# Calculated elastic constant C13, basal-plane product of resistivity and mean free path and basal-plane Drude plasma energy of crystals that contain copper

Here we collect calculated elastic constant C13, basal-plane product of resistivity and mean free path and basal-plane Drude plasma energy for 7 crystals that contain copper. The calculations used PBEsol and were run in the unnamed code.

```
crystal	C13 (GPa)	basal-plane product of resistivity and mean free path (×10⁻¹⁶ Ω m²)	basal-plane Drude plasma energy (eV)
TiAl4Cu (I4/mmm)	54	14.4	3.7
Ti3Cu2Mo (P-3m1)	103	10.1	3.8
Al4CuMo (I4/mmm)	59	28.3	4.1
Al4CuW (I4/mmm)	64	28.5	4.2
AlCuPd2 (I4/mmm)	165	14.5	5.9
AlCuPt2 (I4/mmm)	190	13.8	5.9
Al3Cu2Rh (P4/mmm)	132	10.8	6.2
```

- The elastic constant C13 is highest for AlCuPt2 (190 GPa) and lowest for TiAl4Cu (54 GPa).
- The elastic constant C13 and the basal-plane Drude plasma energy tend to go together in this table: a higher elastic constant C13 usually comes with a higher basal-plane Drude plasma energy.
- Compare AlCuPt2 with Al3Cu2Rh. Although AlCuPt2 has the higher elastic constant C13 (190 GPa versus 132 GPa), its basal-plane Drude plasma energy of 5.9 eV is lower than the 6.2 eV of Al3Cu2Rh.